## Computed shear modulus, transverse speed of sound, maximum zone-centre phonon frequency without LO shift and electronic permittivity of some crystals of space group R-3

Calculations with PBEsol in VASP give the shear modulus, transverse speed of sound, maximum zone-centre phonon frequency without LO shift and electronic permittivity of the 8 crystals of space group R-3 collected in the table.

| crystal | shear modulus (GPa) | transverse speed of sound (km/s) | max. phonon at Γ, no LO shift (cm⁻¹) | electronic relative permittivity |
|---|---|---|---|---|
| NaPF6 | 9.11 | 1.857 | 802.56 | 1.78 |
| ScGaBi2O6 | 66.13 | 2.833 | 666.31 | 6.37 |
| CsAlC2O6 | 32.58 | 3.021 | 1437.46 | 2.69 |
| TeSO6 | 139.28 | 5.017 | 773.13 | 6.33 |
| ScInBi2O6 | 55.90 | 2.671 | 636.12 | 5.75 |
| Li2MoGeO6 | 107.90 | 4.707 | 858.40 | 6.18 |
| LiAlC2O6 | 54.65 | 4.309 | 1445.98 | 2.91 |
| MgSiO3 | 125.77 | 5.773 | 776.05 | 3.16 |

On the whole, the shear modulus is higher where the electronic permittivity is higher, though the tendency is not without exceptions. An exception is ScGaBi2O6: its electronic permittivity is higher than that of MgSiO3 (6.37 against 3.16), yet its shear modulus is lower (66.13 GPa against 125.77 GPa). The highest electronic permittivity in the table belongs to ScGaBi2O6, at 6.37, and the lowest to NaPF6, at 1.78.